**The formation energy and elastic constant C33 of crystals of space group P-6m2 that contain sulfur**

We calculated the formation energy and elastic constant C33 of 12 crystals of space group P-6m2 that contain sulfur. The calculations used PET-OMAD-S and were run in UPET. These calculations do not show whether all of these crystals can be made. Some exist only on paper.

```
crystal   formation energy (eV/atom)  C33 (GPa)
HfTi7S8                        −1.65        330
Na2ZrWS4                       −1.11        103
Nb4SeS3                        −0.99        286
Nb4PC2S                        −0.91        319
Nb4Se3S                        −0.79        258
Al4P2S3                        −0.53        149
Al4As2S3                       −0.50        142
Al4AsPS3                       −0.49        137
Al4SbPS3                       −0.38        114
AuBiS2                         −0.13        212
Ba2Ag2CS                       −0.08         68
Cs2GeCS                         0.27         74
```

The elastic constant C33 and the formation energy tend to move in opposite directions. A higher elastic constant C33 usually comes with a lower formation energy. An exception to the trend: AuBiS2 has a higher elastic constant C33 than Na2ZrWS4 (212 GPa against 103 GPa), but a higher formation energy (−0.13 eV/atom against −1.11 eV/atom). Of the crystals in the table, 3 contain carbon. They average −0.24 eV/atom in formation energy. The remaining crystals average −0.73 eV/atom.